### Volume per atom, elastic constant C11, elastic constant C13 and shear modulus for a set of crystals that contain silicon

The values in the table below are the volume per atom, elastic constant C11, elastic constant C13 and shear modulus of 12 crystals that contain silicon, calculated with MACE-MPA-0 using MACE.

| crystal | volume per atom (Å³) | C11 (GPa) | C13 (GPa) | shear modulus (GPa) |
|---|---|---|---|---|
| WSi2 (I4/mmm) | 13.51 | 536.1 | 160.94 | 201.8 |
| CoPdSiGe (P4mm) | 13.53 | 165.6 | 111.09 | 44.3 |
| TiWSi2Ge2 (P4mm) | 14.62 | 230.2 | 69.50 | 99.2 |
| Si3GeC (R3m) | 16.70 | 135.1 | 64.52 | 39.9 |
| ZrTaSiC (P4/mmm) | 15.11 | 325.5 | 56.26 | 99.5 |
| LaNbSiGeO8 (I-4m2) | 12.81 | 222.2 | 105.67 | 36.6 |
| Co3WSi3Ge (R3) | 12.21 | 307.7 | 141.76 | 89.5 |
| BaPt4Si4 (I4/m) | 18.94 | 198.5 | 91.50 | 58.2 |
| CoPtRuSi6 (I4mm) | 14.73 | 186.1 | 158.00 | 24.8 |
| CaIn2Si2O8 (P-3c1) | 15.32 | 128.5 | 60.45 | 26.3 |
| LaTaSi2O8 (I-4) | 10.96 | 309.0 | 120.87 | 41.3 |
| CoNi3SiGe (P3m1) | 11.27 | 287.6 | 101.52 | 44.8 |

The elastic constant C11 ranges from 128.5 GPa for CaIn2Si2O8 up to 536.1 GPa for WSi2. The shear modulus follows the elastic constant C11 fairly well, in the sense that crystals whose elastic constant C11 is higher mostly have a higher shear modulus too. An example that does not follow the pattern is LaNbSiGeO8, whose elastic constant C11 of 222.2 GPa exceeds the 165.6 GPa of CoPdSiGe, while the shear modulus of LaNbSiGeO8 (36.6 GPa) is lower than that of CoPdSiGe (44.3 GPa).